We run SevenNet-0 calculations in SevenNet on 12 crystals of space group C2/m that contain nitrogen and collect their Poisson's ratio, volume per atom and formation energy in the table below.

```
crystal     Poisson's ratio  volume per atom (Å³)  formation energy (eV/atom)
HfTa2V4N7            0.3846                10.018                     -1.1428
Ti6CN5               0.2701                 9.688                     -1.6676
YSc2AlInN5           0.2874                11.894                     -1.2513
Ti4CN3               0.2676                 9.724                     -1.6068
TaCd2N3              0.4003                12.953                     -0.1673
YAl2InN4             0.3153                11.275                     -0.8647
HfTa2W4N7            0.3755                10.655                     -0.6593
TaZn2N3              0.3748                10.485                     -0.4148
Sc3In2N5             0.2836                12.089                     -1.0812
ZrHf3Ti2N6           0.3337                11.215                     -1.7747
Ti5Cr2N7             0.3409                 9.413                     -1.3838
Sc6GaInN8            0.2752                11.489                     -1.4585
```

Poisson's ratio and formation energy tend to move together here: a higher Poisson's ratio usually comes with a higher formation energy. Take ZrHf3Ti2N6 and Sc3In2N5. The Poisson's ratio of ZrHf3Ti2N6 is higher, 0.3337 against 0.2836, but its formation energy, -1.7747 eV/atom, is lower than that of Sc3In2N5, -1.0812 eV/atom.

Averaging the Poisson's ratio over the 4 crystals that contain tantalum gives 0.3838. Over the remaining crystals it gives 0.2967. Of all these crystals, Ti4CN3 shows the lowest Poisson's ratio at 0.2676, while TaCd2N3 reaches 0.4003, the highest Poisson's ratio here.

We cannot tell from calculations of this kind whether each crystal here can actually be made, and some are known only on paper.